Crystals that contain nickel: maximum atomic spin moment and volume per atom

Calculated with PBEsol in Quantum ESPRESSO, the maximum atomic spin moment and volume per atom of 10 crystals that contain nickel are summarized in the following table.

```
crystal             max. spin moment of an atom (μB)  volume per atom (Å³)
NiAgPt2 (R-3m)                                  0.83                 14.34
FeNi (Pmmn)                                     2.55                 10.82
Mn2CoNiP2 (Pmn2_1)                              2.40                 10.87
ZrNiF6 (Fm-3m)                                  1.69                 15.81
Co3Ni3Pd (R3)                                   1.80                 11.06
MnNiF4 (P4/nbm)                                 4.18                 11.03
Ni2SiO4 (spinel)                                1.56                  9.23
MnCoNi2 (F-43m)                                 2.90                 10.95
Fe2NiPd (P4/mmm)                                2.80                 12.04
FeCoNi (Imm2)                                   2.55                 10.68
```

In the present data, volume per atom and maximum atomic spin moment vary largely independently of each other.